# Table of longitudinal speed of sound, elastic constant C33, bulk modulus and density for crystals of space group P3m1

Recorded below are the longitudinal speed of sound, elastic constant C33, bulk modulus and density of 12 crystals of space group P3m1. Every value was calculated with PET-OMat-S using UPET 0.3.1.

| crystal | longitudinal speed of sound (km/s) | C33 (GPa) | bulk modulus (GPa) | density (g/cm³) |
|---|---|---|---|---|
| Ta2Mo4CN5 | 7.348 | 711.68 | 330.6 | 10.97 |
| WSiN2 | 7.175 | 477.56 | 278.2 | 9.43 |
| MnCoRu2 | 6.480 | 473.09 | 254.4 | 10.69 |
| CoNiPt | 4.990 | 360.50 | 207.9 | 13.56 |
| HfTaCrN3 | 5.905 | 343.36 | 263.5 | 12.16 |
| YScInN3 | 6.801 | 306.15 | 162.2 | 6.15 |
| MgZn3Cd2O6 | 5.321 | 180.04 | 108.5 | 5.42 |
| Ni5Pt3Si4 | 4.609 | 142.37 | 159.4 | 10.74 |
| Ta2CoCuSn2 | 4.127 | 140.76 | 131.0 | 11.69 |
| CuAuSnBi | 2.911 | 108.38 | 69.7 | 10.65 |
| CdGeSbN | 3.768 | 107.02 | 54.1 | 5.81 |
| Cd3TeS2 | 3.568 | 77.99 | 44.8 | 4.99 |

On the whole, the elastic constant C33 is higher where the bulk modulus is higher. The tendency fails for HfTaCrN3 relative to MnCoRu2: the bulk modulus is higher for HfTaCrN3 (263.5 GPa, as against 254.4 GPa), whereas the elastic constant C33 is lower (343.36 GPa, as against 473.09 GPa). The 3 crystals that contain cadmium have a mean elastic constant C33 of 121.68 GPa, the remainder one of 340.43 GPa.